# Densities of states near the Fermi level of crystals that contain platinum

Below are 12 crystals that contain platinum with their densities of states near the Fermi level. The values come from PBE calculations run in FLEUR MaX-R8.1. The mean atomic mass comes from the formula alone, not from the calculations. Calculations of this kind do not show whether all of these crystals can be made. Some of them exist only on paper.

```
crystal             mean atomic mass (u)  DOS within 0.2 eV of the Fermi level (states/eV per atom)
AlCu3Pt (R3m)                       82.5                                                        0.4
ZrNiPtSi2 (I-4m2)                   80.2                                                        0.7
Zn2PdPt (P4/mmm)                   108.1                                                        0.3
PtRu3 (Cu3Au type)                 124.6                                                        1.1
In4AgPt (P4/mmm)                   127.0                                                        0.4
AlNiPtIr (R3m)                     118.2                                                        1.0
MnPt3 (Cu3Au type)                 160.0                                                        0.8
Li2Al4NiPt (R-3m)                   46.9                                                        0.3
V2NiPt3Si2 (Pm)                    100.2                                                        0.8
MnNi4Pt2Ru (Pmm2)                   97.6                                                        1.3
Fe5Ni3Pt2 (R-3m)                    84.5                                                        1.4
Ni3Pt3Si2 (Pmmm)                   102.2                                                        0.4
```

Sorted by density of states near the Fermi level, the crystals show no orderly pattern in their mean atomic masses.